The calculated cohesive energies of a set of crystals of two elements

Using r2SCAN in VASP, we calculated the cohesive energies of 7 crystals of two elements, and the results are collected in the table below. The structures used here come from an earlier relaxation with HSE06, a different method from the one used for the values. The mean atomic mass is given by the formula of each crystal, not by the calculations.

```
crystal  structure  cohesive energy (eV/atom)  mean atomic mass (u)
InI           Cmcm                        2.4                   121
InBr          Cmcm                        2.6                    97
MgTe     rock salt                        3.0                    76
InCl          Cmcm                        2.8                    75
BaO2        I4/mmm                        4.6                    56
Cu3P     ReO3 type                        3.5                    55
MgSe     rock salt                        3.6                    52
```

BaO2 has the highest cohesive energy in the table, 4.6 eV/atom, and InI the lowest cohesive energy, 2.4 eV/atom. As a loose trend, the mean atomic mass is lower in those crystals whose cohesive energy is higher.

One pair that breaks the pattern is MgTe and InCl. Although MgTe has a higher cohesive energy (3.0 eV/atom, compared with 2.8 eV/atom for InCl), its mean atomic mass is higher (76 u, compared with 75 u). Moving one element down its group, the cohesive energy falls at every step: InCl 2.8 eV/atom, InBr 2.6 eV/atom, InI 2.4 eV/atom. If the table is split in two, the 3 crystals that contain indium average 2.6 eV/atom in cohesive energy, while the remaining ones average 3.7 eV/atom.